Calculated lattice parameter a and formation energy of crystals of the Cu3Au type

The lattice parameter a and formation energy of 10 crystals of the Cu3Au type were computed with r2SCAN. VASP 6.6.1 was used for all runs, and the table shows the results.

| crystal | a (Å) | formation energy (eV/atom) |
|---|---|---|
| GaPt3 | 3.911 | -0.4617 |
| Pd3Pb | 4.078 | -0.3156 |
| MgTi3 | 4.156 | 0.1690 |
| Mg3Sb | 4.471 | -0.1848 |
| YIn3 | 4.617 | -0.5405 |
| LaSn3 | 4.793 | -0.5682 |
| AuBi3 | 4.812 | 0.2704 |
| CaPb3 | 4.917 | -0.4092 |
| La3Al | 4.988 | -0.2232 |
| Ca3Ag | 5.049 | 0.0024 |

Of all crystals in the table, AuBi3 has the highest formation energy and LaSn3 the lowest. The lattice parameter a does not follow the formation energy in any clear way here.